This file covers 6 crystals that contain nickel. Their net spin moment per atom and degree of spin polarisation near the Fermi level are results of calculations with revPBE in Quantum ESPRESSO 7.5, not measured values. The crystal structures were relaxed beforehand with PBE. Mean atomic masses are derived from the formulas and do not depend on the calculations.

```
crystal	net moment per atom (μB)	mean atomic mass (u)	degree of spin polarisation (%)
Ti2NiCuO6 (R3)	0.3	31	95.7
CrAlNi6 (P4/mmm)	0.2	54	63.0
MnNiH4 (Cmmm)	0.6	20	20.7
AlCoNi (half-Heusler)	0.4	48	67.1
Co2NiIr (Pmm2)	1.2	92	35.7
MnNi3 (Cu3Au type)	1.2	58	1.1
```

Across the table, the degree of spin polarisation near the Fermi level mostly falls as the net spin moment per atom rises, though not in every case. The tendency does not hold for Ti2NiCuO6 and CrAlNi6. Although the net spin moment per atom of Ti2NiCuO6 is larger (0.3 μB compared with 0.2 μB), its degree of spin polarisation near the Fermi level, 95.7 %, is higher than that of CrAlNi6, 63.0 %.